# Sheets that contain tellurium compared by effective electron mass and mean nearest-neighbour distance

The table below gathers 12 sheets that contain tellurium and gives their effective electron mass and mean nearest-neighbour distance, all calculated with PBE in VASP 6.6.1.

\begin{tabular}{lrr}
\hline
crystal & electron mass (mₑ) & mean nearest-neighbour distance (Å) \\
\hline
Hf2Sn2TeSe4S3 & 0.722 & 2.59 \\
Sc3BiTe4Se2 & 0.491 & 2.84 \\
ScSbTeSeS & 0.355 & 2.71 \\
SnSb2Te2S2 & 0.279 & 2.89 \\
InGeSbTe4 & 0.241 & 2.95 \\
SnBiSbTe4 & 0.105 & 3.11 \\
GeSb2Te2Se2 & 0.105 & 2.88 \\
MnBiSbTe4 & 0.103 & 2.98 \\
GeSnSb4Te8 & 0.102 & 3.00 \\
Sb2Te2Se & 0.099 & 2.98 \\
Bi2Te2Se & 0.097 & 3.05 \\
Bi2Sb4Te9 & 0.094 & 3.05 \\
\hline
\end{tabular}

Bi2Sb4Te9 has the smallest effective electron mass in the table (0.094 mₑ), and Hf2Sn2TeSe4S3 the largest (0.722 mₑ). As a rule, crystals with a larger mean nearest-neighbour distance here have a smaller effective electron mass, though the pattern is not without exceptions.

SnBiSbTe4 and Sb2Te2Se go against the tendency: SnBiSbTe4 has the larger mean nearest-neighbour distance of the two (3.11 Å against 2.98 Å), while its effective electron mass is larger (0.105 mₑ against 0.099 mₑ). Taken as a group, the 3 crystals that contain sulfur reach an average effective electron mass of 0.452 mₑ, whereas the rest average 0.160 mₑ.